Results for point defects in crystals that contain ruthenium, maximum shift of a host atom and density of states near the Fermi level

Calculated here with PBEsol in VASP: maximum shift of a host atom and density of states near the Fermi level of 13 point defects in crystals that contain ruthenium, one row per crystal.

| crystal | crystal structure | defect | max. shift of a host atom (Å) | DOS within 0.4 eV of the Fermi level (states/eV per atom) |
|---|---|---|---|---|
| RuReB4 | P-6m2 | B vacancy (site 2 of 2), cell of 23 atoms | 0.049 | 0.3 |
| Co2NiRuSi8 | I4/mmm | Co-on-Si antisite, cell of 24 atoms | 0.115 | 0.4 |
| Al4CuRu | P4/mmm | Al-on-Cu antisite, +0.75% biaxial strain in the (001) plane, cell of 24 atoms | 0.111 | 0.5 |
| RuO2 | P4_2/mnm | Ru vacancy, +1% biaxial strain in the (001) plane, cell of 23 atoms | 0.232 | 0.5 |
| TiNbAl2Ru4 | P4/mmm | Al vacancy (site 1 of 2), cell of 31 atoms | 0.046 | 0.7 |
| TaRuWMo | F-43m | Ru-on-Mo antisite, cell of 32 atoms | 0.099 | 0.8 |
| Ru | hcp | Ru interstitial, cell of 37 atoms | 0.365 | 0.8 |
| AlRu | R-3m | Ru-on-Al antisite, +1% biaxial strain in the (111) plane, cell of 32 atoms | 0.021 | 0.8 |
| MnRu3 | P6_3/mmc | Ru-on-Mn antisite, cell of 24 atoms | 0.027 | 0.9 |
| Ir5Ru3 | Amm2 | Ru vacancy (site 1 of 3), cell of 31 atoms | 0.032 | 1.0 |
| PtRu3 | Cu3Au type | Ru-on-Pt antisite, cell of 32 atoms | 0.022 | 1.0 |
| TaCo2Ru | P4/mmm | Co vacancy, cell of 31 atoms | 0.081 | 1.1 |
| PtRu | WC type | N interstitial, cell of 37 atoms | 0.379 | 1.3 |

For this set, density of states near the Fermi level shows no obvious dependence on maximum shift of a host atom. Looking down the density of states near the Fermi level column, the values run from 0.3 states/eV per atom for the B vacancy in RuReB4 to 1.3 states/eV per atom for the N interstitial in PtRu.